Calculated effective electron mass, mean nearest-neighbour distance, band gap and formation energy for crystals of space group R3m

For 6 crystals of space group R3m, the effective electron mass, mean nearest-neighbour distance, band gap and formation energy were calculated with PBEsol using VASP, and the results are collected in the table below.

| crystal | electron mass (mₑ) | mean nearest-neighbour distance (Å) | band gap (eV) | formation energy (eV/atom) |
|---|---|---|---|---|
| TiCdP2 | 1.16 | 2.37 | 0.31 | −0.198 |
| GaIn6P7 | 0.06 | 2.50 | 0.45 | −0.215 |
| ZnAl4As4S | 0.16 | 2.40 | 1.28 | −0.504 |
| LiCoSeO | 1.90 | 2.08 | 0.52 | −0.985 |
| ScB4N5 | 2.66 | 1.60 | 1.27 | −0.997 |
| NaLiNb2O6 | 0.75 | 1.96 | 2.51 | −2.589 |

As the band gap becomes larger, the formation energy mostly becomes lower, with some exceptions. Compare ZnAl4As4S with LiCoSeO: ZnAl4As4S has the larger band gap (1.28 eV against 0.52 eV) but the higher formation energy (−0.504 eV/atom against −0.985 eV/atom). At the top of the range for band gap is NaLiNb2O6, with 2.51 eV. At the bottom is TiCdP2, with 0.31 eV. As is usual for PBEsol, the calculated band gaps are likely to be smaller than measured ones.